# Maximum zone-centre phonon frequency without LO shift and mean nearest-neighbour distance for a set of crystals of two elements

Using SevenNet with SevenNet-l3i5, we calculated the maximum zone-centre phonon frequency without LO shift and mean nearest-neighbour distance of 9 crystals of two elements. The results are tabulated here.

| crystal | max. phonon at Γ, no LO shift (cm⁻¹) | mean nearest-neighbour distance (Å) |
|---|---|---|
| K3Sb (P6_3/mmc) | 123 | 3.564 |
| WC (rock salt) | 148 | 2.195 |
| TiNi (CsCl type) | 190 | 2.601 |
| PaC (rock salt) | 244 | 2.544 |
| NiCu (P4/mmm) | 264 | 2.505 |
| VSi2 (Fddd) | 446 | 2.482 |
| Si3C5 (P-43m) | 853 | 1.743 |
| SrB6 (Pm-3m) | 1156 | 1.903 |
| Si5C7 (Cm) | 1334 | 1.709 |

Among all entries, Si5C7 has the highest maximum zone-centre phonon frequency without LO shift at 1334 cm⁻¹, while K3Sb has the lowest at 123 cm⁻¹. A larger mean nearest-neighbour distance mostly goes with a lower maximum zone-centre phonon frequency without LO shift, though not in every case. An exception is PaC, whose mean nearest-neighbour distance of 2.544 Å exceeds that of WC (2.195 Å), yet whose maximum zone-centre phonon frequency without LO shift (244 cm⁻¹) is higher than that of WC (148 cm⁻¹).